Below are calculated values of the surface energy and mean nearest-neighbour distance for 20 films with (100) faces that contain silicon. The method is SevenNet-0, and the program is SevenNet.

| crystal | crystal structure | film | surface energy (J/m²) | mean nearest-neighbour distance (Å) |
|---|---|---|---|---|
| Hf2SiC(100) | Imm2 | 9.3 Å | 1.94 | 2.1672 |
| CoNi2Si6(100) | Immm | 5.6 Å | 0.96 | 2.2854 |
| NbSi2BiO8(100) | I-4m2 | 6.8 Å | 0.39 | 1.7283 |
| PtRuRe2Si2(100) | Pmn2_1 | 7.9 Å | 1.60 | 2.4318 |
| TiSiGe(100) | C2/c | 8.5 Å | 1.01 | 2.5934 |
| NiPtSi2(100) | Pmn2_1 | 5.2 Å | 1.06 | 2.3179 |
| ZrNiSi2(100) | Pmn2_1 | 5.8 Å | 1.17 | 2.4508 |
| TiSi2(100) | Cmcm | 7.1 Å | 1.52 | 2.4823 |
| CaMnSi(100) | P4/nmm | 9.8 Å | 0.94 | 2.5452 |
| TiCo2MoSi2(100) | Pmn2_1 | 7.2 Å | 2.11 | 2.3553 |
| SiSn(100) | I-4m2 | 16.1 Å | 0.25 | 2.8083 |
| Si2GeC(100) | Pmn2_1 | 12.4 Å | 0.91 | 2.0320 |
| NiPdSi2(100) | Pmn2_1 | 5.1 Å | 0.98 | 2.3214 |
| NiPtSiGe(100) | Pmn2_1 | 5.4 Å | 1.02 | 2.3462 |
| Pd2SiGe(100) | Pmn2_1 | 7.0 Å | 0.82 | 2.4375 |
| LaScSi(100) | I4/mmm | 8.7 Å | 0.97 | 2.9085 |
| TaSi2(100) | I4/mmm | 9.8 Å | 1.55 | 2.5740 |
| WMoSi4(100) | C2/m | 11.7 Å | 1.18 | 2.5711 |
| LaIrSi3(100) | I4mm | 8.5 Å | 1.01 | 2.5198 |
| W2MoSi6(100) | Fmmm | 6.8 Å | 1.32 | 2.5512 |

In this table, the surface energy and the mean nearest-neighbour distance show no clear relation. NiPdSi2(100) and LaScSi(100) have nearly the same surface energy, 0.98 J/m² and 0.97 J/m². Their mean nearest-neighbour distance differs clearly, 2.3214 Å against 2.9085 Å.